## Computed density of states near the Fermi level and work function for films with (001) faces

The table lists the calculated density of states near the Fermi level and work function of 8 films with (001) faces, obtained with PBE in VASP 6.6.1. The calculations use structures previously relaxed with PBEsol.

```
crystal          crystal structure                     film  DOS within 0.2 eV of the Fermi level (states/eV per atom)  work function (eV)
IrS2(001)                     Pa-3                   11.3 Å                                                      0.362                5.03
Ti3Si2Ge10(001)                  –  11 Å, Si at the surface                                                      0.408                4.65
TiSi2(001)                    Cmcm                    7.1 Å                                                      0.455                4.43
IrSi(001)                     Pnma                   12.5 Å                                                      0.464                4.79
CuAsS(001)                    Pnma                    8.1 Å                                                      0.529                4.86
Mo(001)                        bcc                    9.4 Å                                                      0.954                3.88
ScGe(001)                     Cmcm                    5.6 Å                                                      1.050                3.61
Nb(001)                        bcc                   14.7 Å                                                      1.161                3.61
```

Where the work function is larger, the density of states near the Fermi level is mostly lower. Compared with Ti3Si2Ge10(001), CuAsS(001) has the larger work function (4.86 eV against 4.65 eV), yet its density of states near the Fermi level is higher, at 0.529 states/eV per atom against 0.408 states/eV per atom.